Elastic constant C44, Debye temperature and minimum optical phonon frequency of crystals of space group P3m1

The table below lists the elastic constant C44, Debye temperature and minimum optical phonon frequency of 12 crystals of space group P3m1, all calculated with EAM in LAMMPS.

```
crystal,C44 (GPa),elastic Debye temperature (K),min. optical phonon at Γ (cm⁻¹)
Al6NiCuPt2,20,173.32,37.15
Co5CuAg6,39,298.41,24.02
FeCoPd,47,335.92,87.37
Ni3CuAg2,29,264.04,21.48
Co3Ni4Cu,56,418.14,49.11
CoNi2Cu,52,411.88,86.10
Co5Ni2Pt3,60,302.65,33.66
Fe2NiPd,35,305.76,64.53
CuAg,36,297.99,58.13
AlCoNi,65,468.87,135.45
AlCuAg,33,307.64,77.65
Ti2TaW3,69,326.10,111.02
```

The Debye temperature tends to follow the minimum optical phonon frequency, being higher for most crystals whose minimum optical phonon frequency is higher. A counterexample is AlCuAg, whose minimum optical phonon frequency (77.65 cm⁻¹) is higher than that of Co3Ni4Cu (49.11 cm⁻¹) but whose Debye temperature (307.64 K) is lower than the value for Co3Ni4Cu (418.14 K). A further case is Al6NiCuPt2 compared with Co5CuAg6: the minimum optical phonon frequency of Al6NiCuPt2 is higher (37.15 cm⁻¹ against 24.02 cm⁻¹), and still its Debye temperature of 173.32 K is lower than the 298.41 K found for Co5CuAg6. The highest Debye temperature in the table belongs to AlCoNi, at 468.87 K, while Al6NiCuPt2 has the lowest, at 173.32 K.